The table below lists the electron affinity, band gap and ionisation energy of 9 films with (001) faces that contain oxygen, all calculated with HSE06@PBE in GPAW 26.7.0. Structural relaxation was done separately, with PBE, before the properties were calculated.

<table>
<tr><th>crystal</th><th>crystal structure</th><th>film</th><th>electron affinity (eV)</th><th>band gap (eV)</th><th>ionisation energy (eV)</th></tr>
<tr><td>ZnWO4(001)</td><td>P2/c</td><td>7.5 Å</td><td>4.2</td><td>4.556</td><td>8.8</td></tr>
<tr><td>Na2SO4(001)</td><td>Fddd</td><td>6.2 Å</td><td>2.0</td><td>6.326</td><td>8.4</td></tr>
<tr><td>HfO2(001)</td><td>P2_1/c</td><td>13.2 Å</td><td>2.8</td><td>5.551</td><td>8.3</td></tr>
<tr><td>SrMoO4(001)</td><td>I4_1/a</td><td>12.2 Å</td><td>2.9</td><td>5.473</td><td>8.4</td></tr>
<tr><td>GaBiO3(001)</td><td>C2/m</td><td>13.8 Å</td><td>2.9</td><td>3.200</td><td>6.1</td></tr>
<tr><td>ZrGeO4(001)</td><td>I4_1/a</td><td>10.7 Å</td><td>3.3</td><td>5.553</td><td>8.8</td></tr>
<tr><td>GeO2(001)</td><td>P4_2/mnm</td><td>5.8 Å</td><td>5.5</td><td>3.954</td><td>9.5</td></tr>
<tr><td>NaLuO2(001)</td><td>I4_1/amd</td><td>10.1 Å</td><td>1.3</td><td>4.487</td><td>5.8</td></tr>
<tr><td>KNa2AuO2(001)</td><td>Pnnm</td><td>4.0 Å</td><td>0.7</td><td>2.635</td><td>3.4</td></tr>
</table>

In general, the electron affinity is larger where the ionisation energy is higher, with some exceptions. A case that does not fit is that of Na2SO4(001) and GaBiO3(001). The ionisation energy is 8.4 eV for Na2SO4(001) and 6.1 eV for GaBiO3(001), and the electron affinity is 2.0 eV and 2.9 eV, so the crystal with the higher ionisation energy here has the smaller electron affinity.